Point defects in crystals that contain silicon: distance to the site's neighbours, density of states near the Fermi level and change in volume per atom

This table covers 7 point defects in crystals that contain silicon. It shows distance to the site's neighbours, density of states near the Fermi level and change in volume per atom. These were computed with HISS, using the unnamed plane-wave code.

| crystal | crystal structure | defect | mean distance to neighbours (Å) | DOS within 0.4 eV of the Fermi level (states/eV per atom) | change in volume (%) |
|---|---|---|---|---|---|
| TiSi | Pnma | Ag-doped, cell of 32 atoms | 2.6694 | 0.28 | 1.171 |
| HfNi2Si2 | I4/mmm | As-doped, cell of 45 atoms | 2.2965 | 0.29 | 0.429 |
| YSi2 | I4_1/amd | Sb-doped, cell of 54 atoms | 2.6465 | 0.31 | 2.096 |
| CuRh2Si | Heusler | Pd-doped, cell of 32 atoms | 2.5453 | 0.22 | 0.396 |
| Nb2Si3C5 | P3m1 | 16.7% Sb | 2.3913 | 0.20 | 12.670 |
| Si6GeC | R3m | P-doped, cell of 32 atoms | 2.0680 | 0.09 | −0.169 |
| Nb5Si3 | P6_3/mcm | Sb-doped, cell of 32 atoms | 2.8725 | 0.38 | 1.624 |

Sb-doped Nb5Si3 has the highest density of states near the Fermi level, at 0.38 states/eV per atom. P-doped Si6GeC has the lowest, at 0.09 states/eV per atom. Crystals with a higher density of states near the Fermi level mostly have a larger distance to the site's neighbours as well. The tendency does not hold for As-doped HfNi2Si2 and Pd-doped CuRh2Si. The density of states near the Fermi level is 0.29 states/eV per atom for As-doped HfNi2Si2 and 0.22 states/eV per atom for Pd-doped CuRh2Si. The distance to the site's neighbours is 2.2965 Å for As-doped HfNi2Si2 and 2.5453 Å for Pd-doped CuRh2Si, so smaller for As-doped HfNi2Si2.